**Calculated surface energy, minimum direct gap and electron affinity for films that contain nitrogen**

This entry recorded the surface energy, minimum direct gap and electron affinity of 15 films that contain nitrogen. All values were calculated at the PBEsol level with GPAW.

```json
[
  {"crystal": "B2PN(11-20)", "crystal structure": "P3m1", "film": "10.1 Å", "surface energy (J/m²)": 0.02, "minimum direct gap (eV)": 0.7, "electron affinity (eV)": 4.2},
  {"crystal": "CsReN2F2(001)", "crystal structure": "C2/c", "film": "6.1 Å", "surface energy (J/m²)": 0.19, "minimum direct gap (eV)": 1.7, "electron affinity (eV)": 3.7},
  {"crystal": "NbNO(100)", "crystal structure": "I4_1md", "film": "3.9 Å", "surface energy (J/m²)": 0.61, "minimum direct gap (eV)": 2.0, "electron affinity (eV)": 5.0},
  {"crystal": "GaInAsN(11-20)", "crystal structure": "P3m1", "film": "7.5 Å", "surface energy (J/m²)": 0.61, "minimum direct gap (eV)": 0.6, "electron affinity (eV)": 4.5},
  {"crystal": "YNbSN2(11-20)", "crystal structure": "P-6m2", "film": "5.5 Å", "surface energy (J/m²)": 1.03, "minimum direct gap (eV)": 1.1, "electron affinity (eV)": 4.3},
  {"crystal": "YN(001)", "crystal structure": "rock salt", "film": "4.9 Å", "surface energy (J/m²)": 1.09, "minimum direct gap (eV)": 0.5, "electron affinity (eV)": 2.4},
  {"crystal": "B4PN3(010)", "crystal structure": "Cm", "film": "4.1 Å", "surface energy (J/m²)": 1.18, "minimum direct gap (eV)": 1.6, "electron affinity (eV)": 4.6},
  {"crystal": "GeSnN2(010)", "crystal structure": "Ima2", "film": "11.5 Å", "surface energy (J/m²)": 1.20, "minimum direct gap (eV)": 1.1, "electron affinity (eV)": 3.9},
  {"crystal": "ZnGeN2(11-20)", "crystal structure": "P3m1", "film": "6.4 Å", "surface energy (J/m²)": 1.28, "minimum direct gap (eV)": 0.5, "electron affinity (eV)": 4.9},
  {"crystal": "Sn3N4(0001)", "crystal structure": "P6_3/m", "film": "6.9 Å", "surface energy (J/m²)": 1.39, "minimum direct gap (eV)": 0.2, "electron affinity (eV)": 5.1},
  {"crystal": "HfGeN2O(010)", "crystal structure": "Cc", "film": "12.3 Å", "surface energy (J/m²)": 1.46, "minimum direct gap (eV)": 1.9, "electron affinity (eV)": 3.0},
  {"crystal": "ScN(11-20)", "crystal structure": "P6_3/mmc", "film": "5.5 Å", "surface energy (J/m²)": 1.56, "minimum direct gap (eV)": 1.0, "electron affinity (eV)": 2.2},
  {"crystal": "Si2CN4(010)", "crystal structure": "P2_1/m", "film": "6.9 Å", "surface energy (J/m²)": 1.83, "minimum direct gap (eV)": 0.9, "electron affinity (eV)": 4.3},
  {"crystal": "MgGeN2(11-20)", "crystal structure": "R-3m", "film": "8.9 Å", "surface energy (J/m²)": 2.19, "minimum direct gap (eV)": 0.6, "electron affinity (eV)": 3.8},
  {"crystal": "BN(110)", "crystal structure": "zinc blende", "film": "7.6 Å", "surface energy (J/m²)": 3.15, "minimum direct gap (eV)": 3.0, "electron affinity (eV)": 4.2}
]
```

Sorting the crystals by surface energy left their values of electron affinity without any clear pattern.